The table gives net spin moment per atom and density of states near the Fermi level for 9 crystals that contain boron, calculated with LAK in VASP. The structures had been relaxed beforehand with PBEsol. The column of mean atomic mass needs no calculation, only the formula.

```
crystal           net moment per atom (μB)  DOS within 0.2 eV of the Fermi level (states/eV per atom)  mean atomic mass (u)
Fe2B (I4/mcm)                          1.6                                                      0.411                 40.83
FeCo2NiB2 (Cm)                         1.0                                                      0.559                 42.34
MnMoB2O6 (R-3)                         0.7                                                      0.241                 26.85
FeCoB2 (Pmn2_1)                        0.7                                                      0.600                 34.10
TaFe2B4 (Immm)                         0.6                                                      0.418                 47.98
Fe2MoB4 (Immm)                         0.4                                                      0.457                 35.84
PrRu3B2 (P6/mmm)                       0.3                                                      0.948                 77.62
MnCrB8 (P2/m)                          0.1                                                      0.090                 19.34
MnWB8 (P2/m)                           0.1                                                      0.098                 32.53
```

At the top of the range in density of states near the Fermi level stands PrRu3B2, with 0.948 states/eV per atom. At the bottom stands MnCrB8, with 0.090 states/eV per atom. The tendency is for the density of states near the Fermi level to be higher in crystals whose mean atomic mass is higher.

Not every pair follows the tendency. TaFe2B4 has a higher mean atomic mass than FeCoB2 (47.98 u and 34.10 u), but its density of states near the Fermi level is lower (0.418 states/eV per atom and 0.600 states/eV per atom). Taking the 3 crystals that contain manganese, the density of states near the Fermi level averages 0.143 states/eV per atom, against 0.566 states/eV per atom for the remainder.